Table of point defects in crystals that contain niobium with distance to the site's neighbours and change in volume per atom

10 point defects in crystals that contain niobium, each with its distance to the site's neighbours and change in volume per atom. The numbers come from my PBE calculations in the unnamed plane-wave code.

```
crystal      crystal structure                                                             defect  mean distance to neighbours (Å)  change in volume (%)
Ti3NbAl2C2                P3m1                                          N-doped, cell of 32 atoms                           2.1375                -0.567
Ta2NbN3                    P-6                                          C-doped, cell of 36 atoms                           2.1508                 0.256
TaNbN2                    Imm2                                                               5% B                           2.2490                 0.671
Nb2CN                     Imm2                                          O-doped, cell of 32 atoms                           2.2828                 0.080
HfNbCN                     R3m                                                           14.3% Zr                           2.2933                 0.201
Hf2Ta3Nb3C8                 Cm                                                            12.5% O                           2.3612                 0.163
TaNbC2                   P-6m2                                         Pb-doped, cell of 36 atoms                           2.3614                 2.386
Li2TaNbO6                   R3                                         Cd-doped, cell of 40 atoms                           2.3625                 2.770
Nb4As3P                     C2                                          C-doped, cell of 32 atoms                           2.4000                -2.163
Nb2W                     P-3m1  V-doped, +1% biaxial strain in the (0001) plane, cell of 27 atoms                           2.8179                -0.284
```

Cd-doped Li2TaNbO6 has the largest change in volume per atom in the table, 2.770 %. C-doped Nb4As3P has the smallest, -2.163 %. The change in volume per atom does not track the distance to the site's neighbours here, as far as I can see. I split the table: 5 crystals contain tantalum, with a mean change in volume per atom of 1.249 %. The rest have a mean of -0.547 %.